# Crystals of space group Pmm2: minimum direct gaps

I ran HSE06 calculations in VASP 6.6.1 for 17 crystals of space group Pmm2. The table gives their minimum direct gaps. The crystal structures had been relaxed beforehand with PBEsol, a different method from the one used here. Mean atomic mass needs no calculation here. The formula alone gives it.

```
crystal,mean atomic mass (u),minimum direct gap (eV)
AlGaBiP,84,0.37
Sc2GaInN4,41,3.00
CaMgAsBr,55,2.05
AlGaInSb3,96,0.95
Ba2ZrTiO6,51,4.27
GaAl3As4,56,2.12
Sr2HfTiO6,50,4.35
AlGaInAs3,73,1.28
AlGaInP3,51,2.06
TiPbSO2,64,1.75
Pb2SeS,131,0.57
LiInSn2O6,46,2.52
RbYTeO,79,0.91
Si11Ge,32,1.29
AlGaIn2As4,78,1.13
CaTi2SnO6,35,3.19
Si3Ge,39,1.22
```

Crystals with a higher mean atomic mass mostly have a smaller minimum direct gap. It is a tendency, not a strict rule. Compare Ba2ZrTiO6 with Si11Ge. Ba2ZrTiO6 has the higher mean atomic mass of the two, 51 u against 32 u. Its minimum direct gap is still larger, 4.27 eV against 1.29 eV. A further case is GaAl3As4 next to Si3Ge. The mean atomic mass is 56 u for GaAl3As4 and 39 u for Si3Ge, which makes it higher for GaAl3As4. The minimum direct gap of GaAl3As4, at 2.12 eV, is still larger than that of Si3Ge, at 1.22 eV. With 50 u and 51 u, Sr2HfTiO6 and AlGaInP3 are close in mean atomic mass. In minimum direct gap they are not, at 4.35 eV against 2.06 eV. For minimum direct gap, Sr2HfTiO6 is at the top with 4.35 eV. AlGaBiP is at the bottom with 0.37 eV.